Calculated density of states near the Fermi level and mean nearest-neighbour distance of films with (111) faces that contain palladium

The following table gathers calculated values of the density of states near the Fermi level and mean nearest-neighbour distance for 12 films with (111) faces that contain palladium. All of them come from PBEsol calculations carried out in VASP.

| crystal | crystal structure | film | DOS within 0.2 eV of the Fermi level (states/eV per atom) | mean nearest-neighbour distance (Å) |
|---|---|---|---|---|
| CuPd(111) | – | 8 Å, Pd at the surface | 0.405 | 2.52 |
| GdPd3(111) | Cu3Au type | 4.7 Å | 0.489 | 2.77 |
| AgPd(111) | – | 9 Å, Pd at the surface | 0.542 | 2.76 |
| ScPd3(111) | Cu3Au type | 9.1 Å | 0.689 | 2.72 |
| FePd3(111) | Cu3Au type | 6.6 Å | 0.943 | 2.65 |
| Pd2Ir3(111) | – | 11 Å, Pd at the surface | 1.010 | 2.68 |
| Au2Pd3(111) | – | 11 Å, Au at the surface | 1.228 | 2.74 |
| Fe3Pd(111) | Cu3Au type | 6.4 Å | 1.299 | 2.55 |
| Pd2Ru(111) | – | 13 Å, Ru at the surface | 1.634 | 2.67 |
| AuPd3(111) | Cu3Au type | 4.5 Å | 1.647 | 2.75 |
| Pd2Pt(111) | – | 13 Å, Pt at the surface | 2.157 | 2.73 |
| Pd(111) | fcc | 8.9 Å | 2.215 | 2.73 |

The density of states near the Fermi level is highest for Pd(111) (2.215 states/eV per atom) and lowest for CuPd(111) (0.405 states/eV per atom). In this table, the mean nearest-neighbour distance and the density of states near the Fermi level show no clear relation to each other. With a mean nearest-neighbour distance of 2.72 Å for ScPd3(111) and 2.73 Å for Pd(111), the two crystals are close in this respect, but their density of states near the Fermi level values of 0.689 states/eV per atom and 2.215 states/eV per atom are clearly apart.